Calculated defect formation energy, outward shift of the neighbours and maximum shift of a host atom of point defects in crystals that contain germanium

Using MACE-MPA-0 in MACE, we calculate the defect formation energy, outward shift of the neighbours and maximum shift of a host atom for each of 9 point defects in crystals that contain germanium. The table shows the values.

\begin{tabular}{lrrrrr}
\hline
crystal & crystal structure & defect & defect formation energy (eV) & mean outward shift of neighbours (Å) & max. shift of a host atom (Å) \\
\hline
Si2Ge & Cm & Si vacancy (site 6 of 8), cell of 23 atoms & 2.24 & -0.250 & 0.4 \\
SiGe2Pb3C6 & P31m & C vacancy (next to 1 Ge and 3 Pb), cell of 35 atoms & -1.81 & -0.114 & 0.2 \\
SiGeSn2 & P3m1 & Si-on-Sn antisite (next to 3 Ge and 1 Si), cell of 32 atoms & 0.17 & -0.173 & 0.2 \\
GeSb2Te4 & R-3m & Sb vacancy, cell of 27 atoms & 0.38 & -0.049 & 0.1 \\
WMoSi3Ge & P4mm & Si vacancy (next to 1 Ge, 1 Mo, 4 Si and 4 W), cell of 23 atoms & 2.40 & -0.026 & 0.1 \\
SiGe3Sn2N8 & R3m & Sn-on-Ge antisite, cell of 28 atoms & 0.59 & 0.091 & 0.1 \\
Si3Ge3Sn2 & P3m1 & Si-on-Ge antisite (next to 4 Sn), cell of 32 atoms & 0.20 & -0.044 & 0.1 \\
Si4Ge3C & P-42m & Ge-on-Si antisite, −3\% biaxial strain in the (001) plane, cell of 32 atoms & 0.05 & 0.041 & 0.1 \\
Si5GeSn2 & Pmm2 & Ge-on-Si antisite (next to 1 Ge, 2 Si and 1 Sn), cell of 32 atoms & -0.06 & 0.042 & 0.1 \\
\hline
\end{tabular}

The Sn-on-Ge antisite in SiGe3Sn2N8 has the largest outward shift of the neighbours in the table, 0.091 Å, and the Si vacancy in Si2Ge has the smallest outward shift of the neighbours, −0.250 Å. The outward shift of the neighbours tends to fall as the maximum shift of a host atom rises: where the maximum shift of a host atom is larger, the outward shift of the neighbours is mostly smaller.

Each defect is neutral, and its energy counts atoms exchanged with the pure elements.